This table holds 13 point defects in crystals that contain tellurium. Its columns give the change in volume per atom and distance to the site's neighbours. All values came from PET-MAD-S 1.6+D3(BJ) calculations in UPET.

```
crystal	crystal structure	defect	change in volume (%)	mean distance to neighbours (Å)
Sb2Te3	R-3m	16.7% As	-7.6	2.919
Sb4Te5Se	R3m	20% As	-6.9	2.771
Cs2Te5	Cmcm	12.5% Ba	-2.7	3.822
WMoTe2Se2	Imm2	25% P	-2.5	2.418
ZnCdHgTe3	P1	As-doped, cell of 36 atoms	-1.4	2.483
CdHg3Te4	Pmm2	Li-doped, cell of 32 atoms	-1.4	2.694
MgCd2Te3	Imm2	Zn-doped, cell of 30 atoms	-1.1	2.649
MgHgTe2	I-42d	10% Ag	-0.4	2.750
BiSbTe3	R3m	25% Pb	-0.2	3.197
As2Te3	C2/m	Mg-doped, cell of 30 atoms	-0.1	2.911
W4Te3Se5	P3m1	11.1% I	0.0	2.753
ZnTe	wurtzite	Mg-doped, cell of 36 atoms	0.9	2.735
InCuTe2	I-42d	Cd-doped, cell of 32 atoms	2.3	2.804
```

The change in volume per atom was largest for Cd-doped InCuTe2 (2.3 %) and smallest for Sb2Te3 with 16.7% As (-7.6 %). Knowing the distance to the site's neighbours did not help to predict the change in volume per atom here. The two were not clearly related. The 3 crystals that contain antimony had a mean change in volume per atom of -4.9 %. The others averaged -0.6 %. Sb4Te5Se with 20% As and MgHgTe2 with 10% Ag had nearly the same distance to the site's neighbours, 2.771 Å and 2.750 Å. Their change in volume per atom differed clearly: -6.9 % against -0.4 %.